### Calculated maximum shift of a host atom, outward shift of the neighbours and density of states near the Fermi level of point defects in crystals that contain tantalum

We calculated the maximum shift of a host atom, outward shift of the neighbours and density of states near the Fermi level of 8 point defects in crystals that contain tantalum with r2SCAN in the unnamed plane-wave code. The results are collected in the table below.

| crystal | crystal structure | defect | max. shift of a host atom (Å) | mean outward shift of neighbours (Å) | DOS within 0.4 eV of the Fermi level (states/eV per atom) |
|---|---|---|---|---|---|
| Ta7Nb9 | Pm-3m | Ta vacancy (site 3 of 3), cell of 31 atoms | 0.17 | -0.17 | 1.2 |
| TaNbW2 | P2/m | Nb vacancy, cell of 31 atoms | 0.12 | -0.08 | 0.7 |
| TaW2Si6 | C2/m | W vacancy, cell of 26 atoms | 0.11 | -0.06 | 0.2 |
| Ba3Ti2TaO9 | P-3m1 | O vacancy (next to 1 Ta and 1 Ti), cell of 29 atoms | 0.11 | 0.10 | 0.3 |
| TiTaAl2 | C2/m | Al vacancy (next to 4 Al, 5 Ta and 3 Ti), cell of 35 atoms | 0.07 | -0.01 | 0.6 |
| HfTaNbC3 | I4mm | Ta-on-Hf antisite, cell of 30 atoms | 0.04 | -0.03 | 0.3 |
| Ta2VB6 | R-3m | Ta-on-V antisite, cell of 36 atoms | 0.03 | 0.03 | 0.4 |
| TaWN2 | Imm2 | Ta-on-W antisite, cell of 32 atoms | 0.01 | 0.01 | 0.3 |

Crystals with a larger outward shift of the neighbours mostly have a smaller maximum shift of a host atom. This is a tendency, not a strict rule. The tendency does not hold for the O vacancy in Ba3Ti2TaO9 and the Ta-on-Hf antisite in HfTaNbC3. For the O vacancy in Ba3Ti2TaO9, the outward shift of the neighbours is 0.10 Å and the maximum shift of a host atom is 0.11 Å. For the Ta-on-Hf antisite in HfTaNbC3, they are -0.03 Å and 0.04 Å. So the O vacancy in Ba3Ti2TaO9 has the larger outward shift of the neighbours but the larger maximum shift of a host atom. The Ta vacancy in Ta7Nb9 has the largest maximum shift of a host atom, 0.17 Å. The Ta-on-W antisite in TaWN2 has the smallest, 0.01 Å.